# Outward shift of the neighbours, maximum shift of a host atom and defect formation energy of point defects in crystals that contain tin

The outward shift of the neighbours, maximum shift of a host atom and defect formation energy listed here for 10 point defects in crystals that contain tin are calculated values. We obtained them with PET-OMat-S in UPET.

| crystal | crystal structure | defect | mean outward shift of neighbours (Å) | max. shift of a host atom (Å) | defect formation energy (eV) |
|---|---|---|---|---|---|
| In2SnTe | I-42d | In-on-Sn antisite, cell of 32 atoms | −0.02 | 0.060 | 0.5 |
| GeSn7 | P-43m | Sn vacancy (next to 1 Ge and 3 Sn), cell of 31 atoms | −0.58 | 0.649 | 1.5 |
| SiGeSn2 | P3m1 | Si vacancy (next to 1 Ge and 3 Sn), cell of 31 atoms | −0.34 | 0.603 | 1.2 |
| SnAs | rock salt | As-on-Sn antisite, cell of 32 atoms | −0.06 | 0.062 | 0.4 |
| SiSn | P3m1 | Si vacancy (site 2 of 3), cell of 23 atoms | −0.20 | 0.428 | 1.4 |
| Ba3ZrSn2O9 | P4/mmm | Zr-on-Ba antisite (site 1 of 2), cell of 30 atoms | −0.13 | 1.117 | 1.5 |
| Si6GeSn | R3m | Ge vacancy, cell of 31 atoms | −0.41 | 1.275 | 2.3 |
| Mg2SnPbSe4 | Pmm2 | Se vacancy (site 2 of 4), cell of 31 atoms | −0.04 | 0.374 | 2.3 |
| InAg9AuSn | P4mm | Ag vacancy (next to 8 Ag and 4 Au), cell of 23 atoms | −0.04 | 0.063 | 0.6 |
| CdCu2SnSe4 | I-42m | Se vacancy, cell of 31 atoms | 0.33 | 0.738 | 1.4 |

As a rule, the defect formation energy is higher where the maximum shift of a host atom is larger. This is a tendency, not a strict law. The Se vacancy in CdCu2SnSe4 and the Se vacancy in Mg2SnPbSe4 go against this tendency. The Se vacancy in CdCu2SnSe4 has the larger maximum shift of a host atom of the two (0.738 Å against 0.374 Å), yet its defect formation energy (1.4 eV) is lower than that of the Se vacancy in Mg2SnPbSe4 (2.3 eV).

The defects are neutral. Their energies are given for atoms exchanged with the pure elements.